Computed effective hole mass and volume per atom for crystals that contain niobium

With LDA in VASP 6.6.1, the effective hole mass and volume per atom were calculated for 8 crystals that contain niobium. The table collects the results. No calculation is needed for the mean atomic mass, which follows from the formula alone. LDA usually gives volumes slightly smaller than measured, and so densities slightly too high.

```
crystal             hole mass (mₑ)  volume per atom (Å³)  mean atomic mass (u)
TaNbH2O6 (R32)               0.738                 8.725                  37.2
LaNbO4 (P-4m2)               3.759                12.160                  49.3
TaNbAg2O6 (Amm2)             1.024                16.118                  58.6
NbAlPb2O6 (P4/mmm)           0.424                11.855                  63.0
TaNbN2 (Imm2)                0.154                10.508                  75.5
Nb3Ga3N8 (P-6)               1.135                14.066                  42.9
NbBiC2 (P6_3mc)              0.367                18.361                  81.5
Na2TaNbO6 (Amm2)             4.180                15.939                  41.6
```

At the top end of the effective hole mass range stands Na2TaNbO6 with 4.180 mₑ. The bottom end is TaNbN2 with 0.154 mₑ. As a tendency, mean atomic mass drops as effective hole mass grows. Entries with a larger effective hole mass generally show a lower mean atomic mass.

Against this tendency, LaNbO4 has a larger effective hole mass than TaNbH2O6 (3.759 mₑ against 0.738 mₑ) but a higher mean atomic mass (49.3 u against 37.2 u). Averaged over the 5 crystals that contain oxygen, the effective hole mass is 2.025 mₑ, against 0.552 mₑ for the rest.